The mean nearest-neighbour distance and ionisation energy given here for 14 films with (110) faces that contain oxygen were obtained by calculation, with PBEsol as the method and VASP 6.6.1 as the code.

```
crystal         crystal structure                   film  mean nearest-neighbour distance (Å)  ionisation energy (eV)
YVO4(110)                I4_1/amd                 10.0 Å                                1.801                   7.559
Ta2O5(110)                   Cmmm                  7.3 Å                                1.888                   6.662
HfSiO4(110)              I4_1/amd                  4.7 Å                                1.728                   7.873
V2Zn2O7(110)                 C2/m                  5.0 Å                                1.767                   7.656
SiGeO4(110)                I4_1md                  4.3 Å                                1.744                   8.696
Mg2ZnSnO4(110)               I4mm                 10.9 Å                                2.021                   4.601
Zr3W2O10(110)                   –  7 Å, W at the surface                                1.943                   4.955
CdO(110)              zinc blende                  3.6 Å                                2.087                   5.838
Mg2As2O7(110)                C2/m                  5.1 Å                                1.757                   7.680
HfMoN2O2(110)                C2/m                  3.7 Å                                1.896                   5.972
Ba2MgSO6(110)               Fm-3m                  5.5 Å                                1.916                   4.781
IrSnO4(110)                I4_1md                  9.3 Å                                1.972                   6.226
Ti2N2O(110)                Cmc2_1                 20.5 Å                                1.833                   4.659
In2Ge2O7(110)                C2/m                 15.7 Å                                1.827                   7.407
```

Among all entries, CdO(110) shows the largest mean nearest-neighbour distance and HfSiO4(110) the smallest mean nearest-neighbour distance, with values of 2.087 Å and 1.728 Å respectively. As a broad tendency, the crystals with a higher ionisation energy are the ones with a smaller mean nearest-neighbour distance, though not in every case. The comparison between IrSnO4(110) and Ti2N2O(110) departs from this pattern, since IrSnO4(110) has the higher ionisation energy, 6.226 eV against 4.659 eV, while its mean nearest-neighbour distance is larger, 1.972 Å against 1.833 Å.